For 7 crystals of space group Cmcm, the density and volume per atom were calculated with PET-OMat-S in UPET, and the results are collected below. Unlike the other columns, the mean atomic mass is not calculated but taken from the chemical formula.

```
crystal     mean atomic mass (u)  density (g/cm³)  volume per atom (Å³)
Hf3N2O3                       76              9.0                  14.1
FeSb                          89              8.4                  17.5
CaIrO3                        56              8.0                  11.6
BaPb                         172              6.7                  43.0
CuAgS                         68              6.0                  18.9
Y2HfO5                        55              5.8                  15.7
SrLi2Nb2O7                    33              4.5                  12.2
```

At 43.0 Å³, the volume per atom of BaPb is the largest in the table. At the other end stands CaIrO3, whose volume per atom of 11.6 Å³ is the smallest. Crystals with a larger volume per atom tend to have a higher mean atomic mass as well. Not every pair fits, however. Compared with Hf3N2O3, CuAgS has the larger volume per atom, 18.9 Å³ against 14.1 Å³, and still its mean atomic mass of 68 u is lower than the 76 u of Hf3N2O3. A mean volume per atom of 13.4 Å³ belongs to the 4 crystals that contain oxygen, and one of 26.5 Å³ to all the others.